Computed outward shift of the neighbours and maximum shift of a host atom for point defects in crystals that contain thallium

For 15 point defects in crystals that contain thallium, the outward shift of the neighbours and maximum shift of a host atom were computed with PBE in VASP, and the results appear in the table.

```
crystal     crystal structure                                                                          defect  mean outward shift of neighbours (Å)  max. shift of a host atom (Å)
Tl2SnAs2S6                P-3                                                     S vacancy, cell of 32 atoms                                 −0.35                          0.401
RbTl2Bi                I4/mmm           Rb vacancy, −0.8% biaxial strain in the (001) plane, cell of 31 atoms                                 −0.32                          0.318
TlBiS2                   R-3m                                             Bi-on-Tl antisite, cell of 28 atoms                                 −0.23                          0.246
TlBiSe2                  R-3m                                             Bi-on-Tl antisite, cell of 28 atoms                                 −0.20                          0.203
TlBiF4                   P2_1                                       F vacancy (site 2 of 4), cell of 23 atoms                                 −0.12                          0.492
TlBi2                  P6/mmm                                                    Bi vacancy, cell of 35 atoms                                 −0.03                          0.161
Tl3AsSe3                  R3m                                             As-on-Se antisite, cell of 28 atoms                                 −0.03                          0.122
GaTlSeS                     –                                       S-on-Se antisite, sheet, cell of 36 atoms                                  0.00                          0.018
Tl3ICl2                 P-6m2                                      Tl vacancy (7-fold site), cell of 23 atoms                                  0.00                          0.591
KTlI2                  P4/mmm                                              K-on-Tl antisite, cell of 32 atoms                                  0.02                          0.033
Sr2TlAsI2               P-6m2  As-on-Tl antisite, +0.75% biaxial strain in the (0001) plane, cell of 24 atoms                                  0.13                          0.133
VTlC2                     R3m                                       C vacancy (3-fold site), cell of 27 atoms                                  0.13                          0.386
ZnGaTlO4                  R3m                                             Tl-on-Ga antisite, cell of 28 atoms                                  0.19                          0.199
Y3ZnTlP4                P-43m                                                    Zn vacancy, cell of 35 atoms                                  0.21                          0.214
Tl2O3                    R-3c                                                    Tl vacancy, cell of 29 atoms                                  0.22                          0.274
```

The largest maximum shift of a host atom belonged to the Tl vacancy in Tl3ICl2 (0.591 Å), the smallest to the S-on-Se antisite in GaTlSeS (0.018 Å). Across these crystals, the maximum shift of a host atom and the outward shift of the neighbours appeared to vary independently.